**Crystals with the half-Heusler structure and their degree of spin polarisation near the Fermi level and Fermi velocity**

The following table gives the degree of spin polarisation near the Fermi level and Fermi velocity of 8 crystals with the half-Heusler structure, as calculated with PBEsol in GPAW 26.7.0. These calculations were performed on structures relaxed in advance with PBE. Unlike the other columns, the mean atomic mass was derived from the formula of each crystal rather than calculated.

```
crystal  degree of spin polarisation (%)  mean atomic mass (u)  mean Fermi velocity (×10⁵ m/s)
MnNiSb                                96                  78.5                           7.871
MnPdSb                                50                  94.4                           7.425
MnPtSb                                68                 123.9                           6.964
MnPtAs                                77                 108.3                           6.199
MnPtSn                                24                 122.9                           5.179
MnCoSb                                91                  78.5                           3.285
HfVSi                                 13                  85.8                           2.833
HfCoSi                                 9                  88.5                           1.653
```

Crystals with a higher degree of spin polarisation near the Fermi level generally also had a higher Fermi velocity. An exception to this tendency was MnCoSb: its degree of spin polarisation near the Fermi level was higher than that of MnPdSb (91 % against 50 %), yet its Fermi velocity was lower (3.285 ×10⁵ m/s against 7.425 ×10⁵ m/s). Of the crystals in the table, MnNiSb had the highest degree of spin polarisation near the Fermi level, at 96 %, and HfCoSi the lowest, at 9 %. The degree of spin polarisation near the Fermi level showed no steady trend down the group in the series MnNiSb 96 %, MnPdSb 50 %, MnPtSb 68 %. Among the crystals in the table, 4 contain antimony. Their mean degree of spin polarisation near the Fermi level was 76 %, while that of the others was 31 %.